Point defects in crystals that contain palladium and their computed maximum shift of a host atom, density of states near the Fermi level and defect formation energy

Here we have 7 point defects in crystals that contain palladium. Their maximum shift of a host atom, density of states near the Fermi level and defect formation energy were computed with PBEsol, using the unnamed plane-wave code.

| crystal | crystal structure | defect | max. shift of a host atom (Å) | DOS within 0.4 eV of the Fermi level (states/eV per atom) | defect formation energy (eV) |
|---|---|---|---|---|---|
| PdPt7Si7Ge | Pm | Si vacancy (site 4 of 7), cell of 31 atoms | 0.107 | 0.2 | 1.19 |
| LaPd5 | P6/mmm | La-on-Pd antisite (6-fold site), cell of 36 atoms | 0.292 | 0.6 | -1.30 |
| LaGa3Pd2 | P6/mmm | Pd-on-Ga antisite, cell of 36 atoms | 0.119 | 0.5 | -0.04 |
| Pd2PtIrSi4 | Pm | O interstitial, cell of 33 atoms | 0.495 | 0.2 | -0.96 |
| PdSi | Pnma | Pd vacancy, cell of 31 atoms | 0.194 | 0.3 | 0.94 |
| Pd5PtSi2Ge | Pm | Ge-on-Pd antisite (site 5 of 5), cell of 27 atoms | 0.232 | 0.2 | 1.90 |
| ZrPdAs | P-62m | As-on-Pd antisite, cell of 27 atoms | 0.302 | 0.5 | 1.62 |

For these crystals, the defect formation energy does not follow the maximum shift of a host atom in any consistent way. Of all entries, the O interstitial in Pd2PtIrSi4 has the largest maximum shift of a host atom, at 0.495 Å, and the Si vacancy in PdPt7Si7Ge the smallest, at 0.107 Å. All defects here are neutral. Their energies refer to atoms exchanged with the pure elements.